### Table: density of states near the Fermi level, outward shift of the neighbours, maximum shift of a host atom and defect formation energy of point defects in crystals that contain cobalt

Below are the density of states near the Fermi level, outward shift of the neighbours, maximum shift of a host atom and defect formation energy of 9 point defects in crystals that contain cobalt. None of these values is measured: each was calculated with PBEsol, using VASP 6.6.1.

| crystal | crystal structure | defect | DOS within 0.4 eV of the Fermi level (states/eV per atom) | mean outward shift of neighbours (Å) | max. shift of a host atom (Å) | defect formation energy (eV) |
|---|---|---|---|---|---|---|
| Co2NiSi6 | P-3m1 | Si-on-Co antisite, cell of 36 atoms | 0.23 | 0.13 | 0.15 | 3.13 |
| BaCoO3 | P6_3/mmc | O vacancy, cell of 29 atoms | 0.47 | 0.04 | 0.15 | 2.34 |
| Al6CoNi2Ru3 | P-3m1 | Ru vacancy (site 2 of 2), cell of 35 atoms | 0.30 | -0.08 | 0.14 | 1.30 |
| CoNiB2 | Amm2 | Ni vacancy, cell of 23 atoms | 0.50 | -0.04 | 0.11 | 2.05 |
| FeCo2NiB4 | Amm2 | B vacancy (next to 2 B, 3 Co, 2 Fe and 2 Ni), cell of 23 atoms | 0.64 | -0.01 | 0.08 | 1.40 |
| Al4Co2PtRu | Cmmm | Co-on-Pt antisite, −1.5% biaxial strain in the (001) plane, cell of 32 atoms | 0.38 | -0.04 | 0.08 | 1.04 |
| CoNiSi4 | R-3m | Ni-on-Si antisite (10-fold site), cell of 24 atoms | 0.35 | -0.01 | 0.06 | 1.15 |
| Al4CoNiRu2 | R-3m | Co-on-Ni antisite, cell of 32 atoms | 0.30 | -0.03 | 0.03 | 0.28 |
| CoNi3 | Cmmm | Ni-on-Co antisite, cell of 32 atoms | 1.35 | 0.01 | 0.01 | -0.08 |

The defect formation energy ranges from -0.08 eV for the Ni-on-Co antisite in CoNi3 to 3.13 eV for the Si-on-Co antisite in Co2NiSi6. Crystals with a larger maximum shift of a host atom tend to have a higher defect formation energy as well, although the trend is not perfect. Compare the Ru vacancy in Al6CoNi2Ru3 with the Ni vacancy in CoNiB2: the Ru vacancy in Al6CoNi2Ru3 has the larger maximum shift of a host atom (0.14 Å against 0.11 Å) but the lower defect formation energy (1.30 eV against 2.05 eV). All defects are neutral, and their energies refer to atoms exchanged with the pure elements.